## Density and volume per atom of crystals of space group P4/mmm that contain chlorine

For 14 crystals of space group P4/mmm that contain chlorine, the density and volume per atom were calculated with PET-MAD-S 1.6+D3(BJ) using UPET. The values are given below. No calculation is needed for the mean atomic mass, which is fixed by the formula of each crystal.

| crystal | density (g/cm³) | volume per atom (Å³) | mean atomic mass (u) |
|---|---|---|---|
| Li2BrCl | 2.969 | 18.07 | 32.31 |
| NaLiCl2 | 2.192 | 19.09 | 25.21 |
| Na2CdCl2F2 | 2.724 | 23.27 | 38.18 |
| Cs2CdCl2F2 | 4.202 | 27.50 | 69.59 |
| Cs2LiInCl6 | 3.584 | 27.81 | 60.03 |
| K2PdCl4 | 2.761 | 28.05 | 46.63 |
| Cs4TiSnCl12 | 3.473 | 29.84 | 62.42 |
| Cs2AgSbCl6 | 3.871 | 30.37 | 70.81 |
| Rb2PdCl4 | 3.180 | 31.27 | 59.88 |
| Cs2AgBiCl6 | 4.203 | 31.42 | 79.54 |
| Cs2CaH2Cl2 | 2.765 | 32.50 | 54.12 |
| Cs2SnPbCl6 | 3.821 | 34.96 | 80.44 |
| Cs2PdCl4 | 3.378 | 36.10 | 73.43 |
| CsKICl | 3.071 | 45.19 | 83.59 |

Where a crystal has a higher density than another, its mean atomic mass is in most cases higher as well. An exception is found for Cs2CdCl2F2 and CsKICl: Cs2CdCl2F2 has the higher density of the two (4.202 g/cm³ against 3.071 g/cm³), yet its mean atomic mass is lower (69.59 u against 83.59 u).

That CsKICl is less dense than Cs2CdCl2F2 despite its heavier atoms comes down to volume. Each atom of CsKICl occupies 45.19 Å³, each atom of Cs2CdCl2F2 only 27.50 Å³, and since density is mean atomic mass over volume per atom, this difference decides the result. A steady increase in density is seen when one element is replaced by the next one down its group: K2PdCl4 2.761 g/cm³, Rb2PdCl4 3.180 g/cm³, Cs2PdCl4 3.378 g/cm³. The 9 crystals that contain caesium have a mean density of 3.596 g/cm³. For the remaining crystals it is 2.765 g/cm³. The lowest density is obtained for NaLiCl2 (2.192 g/cm³) and the highest density for Cs2AgBiCl6 (4.203 g/cm³).